Computed mean nearest-neighbour distance, surface energy and work function for films with (010) faces that contain phosphorus

Here we look at 9 films with (010) faces that contain phosphorus. For each one, PBEsol calculations in the unnamed code gave the mean nearest-neighbour distance, surface energy and work function shown in the table.

```
crystal          crystal structure    film  mean nearest-neighbour distance (Å)  surface energy (J/m²)  work function (eV)
Ta2Mo2AsP3(010)                 Cm   6.6 Å                                2.432                  2.617                4.69
Mn2CoNiP2(010)              P2_1/m   5.1 Å                                2.218                  2.321                4.67
TaAsP(010)                    C2/m   6.7 Å                                2.421                  1.988                4.67
TaWMoP3(010)                  Amm2   6.5 Å                                2.449                  2.636                4.55
MnFeP2(010)                 Pmn2_1  15.5 Å                                2.228                  2.970                4.93
TaNbP2(010)                     Pc   4.7 Å                                2.483                  2.336                4.66
WP2(010)                      C2/m   7.9 Å                                2.377                  2.085                4.91
Ga2InAsP2(010)                Imm2   6.0 Å                                2.401                  0.857                5.14
Ta2As3P(010)                    Cm  10.0 Å                                2.525                  1.936                4.63
```

The mean nearest-neighbour distance ranges from 2.218 Å for Mn2CoNiP2(010) up to 2.525 Å for Ta2As3P(010). There is a clear tendency in the table. Crystals whose work function is larger usually have a mean nearest-neighbour distance that is smaller. Not every pair follows this. For Ga2InAsP2(010) and Mn2CoNiP2(010) the work function is 5.14 eV and 4.67 eV, and the mean nearest-neighbour distance is 2.401 Å and 2.218 Å, so Ga2InAsP2(010) has the larger work function but the larger mean nearest-neighbour distance.